Calculated effective electron mass and minimum direct gap of crystals of three elements

We calculated the effective electron mass and minimum direct gap of 8 crystals of three elements. The method was revPBE, and the program was Elk. The results are in the table. The crystal structures had been relaxed with PBEsol before these calculations. Unlike the other columns, the mean atomic mass was not computed. It was derived from the formula.

```
crystal	electron mass (mₑ)	minimum direct gap (eV)	mean atomic mass (u)
LaClO (P4/nmm)	0.810	4.11	63.5
LaIO (P4/nmm)	0.856	3.29	93.9
AlCuO2 (R-3m)	0.693	2.60	30.6
KBiS2 (R-3m)	0.260	1.87	78.0
TiSiO4 (Cmmm)	0.853	1.15	23.3
ScInN2 (P4/mmm)	0.118	0.98	46.9
Al2SbAs (P-4m2)	0.150	0.80	62.7
TlBiS2 (R-3m)	0.147	0.31	119.4
```

- The effective electron mass ranged from 0.118 mₑ for ScInN2 to 0.856 mₑ for LaIO.
- Minimum direct gap and effective electron mass tended to rise together. A larger minimum direct gap usually came with a larger effective electron mass.
- Compare AlCuO2 with TiSiO4. The minimum direct gap of AlCuO2 was 2.60 eV, that of TiSiO4 was 1.15 eV. The effective electron mass came to 0.693 mₑ and 0.853 mₑ. So the effective electron mass of AlCuO2 was smaller, against the tendency.